Calculated values: band gap, electron affinity, ionisation energy and surface energy of films with (001) faces that contain selenium

Below are 8 films with (001) faces that contain selenium with their band gap, electron affinity, ionisation energy and surface energy. The values come from calculations with PBE, run in GPAW 26.7.0.

```json
[
  {"crystal": "PtSnSe(001)", "crystal structure": "P2_13", "film": "9.5 Å", "band gap (eV)": 0.430, "electron affinity (eV)": 4.633, "ionisation energy (eV)": 5.1, "surface energy (J/m²)": 0.73},
  {"crystal": "SnSe(001)", "crystal structure": "rock salt", "film": "12.1 Å", "band gap (eV)": 0.498, "electron affinity (eV)": 3.652, "ionisation energy (eV)": 4.2, "surface energy (J/m²)": 0.10},
  {"crystal": "BaAg2SnSe4(001)", "crystal structure": "I222", "film": "12.9 Å", "band gap (eV)": 0.607, "electron affinity (eV)": 4.215, "ionisation energy (eV)": 4.8, "surface energy (J/m²)": 0.20},
  {"crystal": "CdSe2(001)", "crystal structure": "Pa-3", "film": "13.5 Å", "band gap (eV)": 0.616, "electron affinity (eV)": 4.346, "ionisation energy (eV)": 5.0, "surface energy (J/m²)": 0.17},
  {"crystal": "PbSe(001)", "crystal structure": "rock salt", "film": "9.3 Å", "band gap (eV)": 0.776, "electron affinity (eV)": 3.749, "ionisation energy (eV)": 4.5, "surface energy (J/m²)": 0.22},
  {"crystal": "KSbSe2(001)", "crystal structure": "P2/c", "film": "18.8 Å", "band gap (eV)": 1.093, "electron affinity (eV)": 3.819, "ionisation energy (eV)": 4.9, "surface energy (J/m²)": 0.12},
  {"crystal": "NaBiSe2(001)", "crystal structure": "Fd-3m", "film": "12.1 Å", "band gap (eV)": 1.465, "electron affinity (eV)": 3.449, "ionisation energy (eV)": 4.9, "surface energy (J/m²)": 0.21},
  {"crystal": "BiSeCl(001)", "crystal structure": "Pnma", "film": "11.7 Å", "band gap (eV)": 1.657, "electron affinity (eV)": 4.383, "ionisation energy (eV)": 6.0, "surface energy (J/m²)": 0.07}
]
```

Where the ionisation energy is higher, the electron affinity is mostly larger as well. Not every pair fits. For NaBiSe2(001) the ionisation energy is 4.9 eV, for PbSe(001) it is 4.5 eV, so NaBiSe2(001) has the higher ionisation energy. Its electron affinity, 3.449 eV, is still smaller than that of PbSe(001), 3.749 eV. The ionisation energy ranges from 4.2 eV for SnSe(001) to 6.0 eV for BiSeCl(001).